The table covers 10 sulfur-doped crystals. Its columns give the substitution energy and gap between filled and empty levels, computed with rev-vdW-DF2 in Quantum ESPRESSO.

| crystal | crystal structure | defect | substitution energy (eV) | gap between filled and empty levels (eV) |
|---|---|---|---|---|
| AlBN2 | Cm | S-doped, cell of 32 atoms | 4.6 | 0.00 |
| InI | Cmcm | S-doped, cell of 24 atoms | 1.2 | 0.00 |
| Sb4Te5Se | R3m | S-doped, cell of 40 atoms | 0.0 | 0.16 |
| Ge2SnTe2Se | P3m1 | S-doped, cell of 24 atoms | -0.1 | 0.33 |
| Mo4Te5Se3 | Pm | S-doped, cell of 24 atoms | -0.4 | 0.54 |
| WMoTe3Se | P3m1 | S-doped, cell of 24 atoms | -0.4 | 0.49 |
| ZrHf3Se8 | P2/m | S-doped, cell of 24 atoms | -0.6 | 0.34 |
| W3MoSe8 | P-6m2 | S-doped, cell of 36 atoms | -0.6 | 0.90 |
| WTe2 | P6_3/mmc | S-doped, cell of 24 atoms | -1.2 | 0.67 |
| WMo3Te4Se4 | P3m1 | S-doped, cell of 48 atoms | -1.3 | 0.23 |

Split the table in two. The 4 crystals that contain tungsten have a mean gap between filled and empty levels of 0.57 eV. The others have a mean of 0.23 eV. Crystals with a higher substitution energy tend to have a smaller gap between filled and empty levels. The rule is not strict. Compare S-doped Mo4Te5Se3 and S-doped WMo3Te4Se4. S-doped Mo4Te5Se3 has the higher substitution energy, -0.4 eV against -1.3 eV. But its gap between filled and empty levels, 0.54 eV, is larger than the 0.23 eV of S-doped WMo3Te4Se4. We treat neutral defects only. Their energies refer to exchange of atoms with the pure elements.